Comparing Young's modulus and bulk modulus across crystals that contain tellurium

This table covers 11 crystals that contain tellurium. For each one it gives the Young's modulus and bulk modulus. We calculated these with PBE, using the unnamed plane-wave code.

```
crystal     structure  Young's modulus (GPa)  bulk modulus (GPa)
B2Te5            I4/m                     41                  18
LiBiTe2          R-3m                     44                  30
Ca2YInTe5        P2_1                     34                  31
Hg6TeSe5         P3m1                     35                  40
CdHgTeS         P-4m2                     36                  42
Hg3TeS2          P3m1                     36                  42
Zn3Te2Se         P3m1                     60                  47
Pb4TeSeS2         R3m                     68                  47
NaSc2CuTe4     P4/mmm                     66                  52
Zn6TeSe5         P3m1                     66                  53
ZrTeO           P2_13                    101                 110
```

There is a trend in the table. Crystals with a higher Young's modulus tend to have a higher bulk modulus. B2Te5 and Hg6TeSe5 go against this trend. The Young's modulus of B2Te5 is higher (41 GPa against 35 GPa). But its bulk modulus is lower (18 GPa against 40 GPa). In the table, the bulk modulus ranges from 18 GPa for B2Te5 to 110 GPa for ZrTeO. So ZrTeO has the highest bulk modulus and B2Te5 the lowest bulk modulus.